Minimum direct gap, electron affinity and ionisation energy across sheets that contain sulfur

This entry records minimum direct gap, electron affinity and ionisation energy for 10 sheets that contain sulfur. None of the values are measured: each comes from an LAK calculation in VASP 6.6.1. These runs used structures relaxed previously with PBE+D3(BJ).

| crystal | form | minimum direct gap (eV) | electron affinity (eV) | ionisation energy (eV) |
|---|---|---|---|---|
| TiSn4S10 | single layer | 1.450 | 5.710 | 6.95 |
| HfSeS | 2 layers | 2.103 | 4.917 | 6.11 |
| WS2 | 2 layers | 2.103 | 3.885 | 5.44 |
| HfS3 | 2 layers | 1.760 | 4.685 | 6.35 |
| MoS2 | turned 180°, S over Mo | 1.914 | 4.256 | 5.65 |
| HfS2 | 2 layers | 2.603 | 5.068 | 6.81 |
| PtS2 | 2 layers | 1.548 | 4.718 | 5.86 |
| InS | 2 layers | 2.120 | 4.354 | 6.47 |
| WMoS4 | 3 layers | 1.774 | 4.260 | 5.42 |
| ZrHf2S6 | 2 layers | 2.110 | 5.164 | 6.82 |

No obvious pattern links the ionisation energy of these crystals to their minimum direct gap. The largest minimum direct gap in the table belongs to HfS2 (2.603 eV), and the smallest to TiSn4S10 (1.450 eV). Splitting the table, the 4 crystals that contain hafnium average 2.144 eV in minimum direct gap, and the rest average 1.818 eV.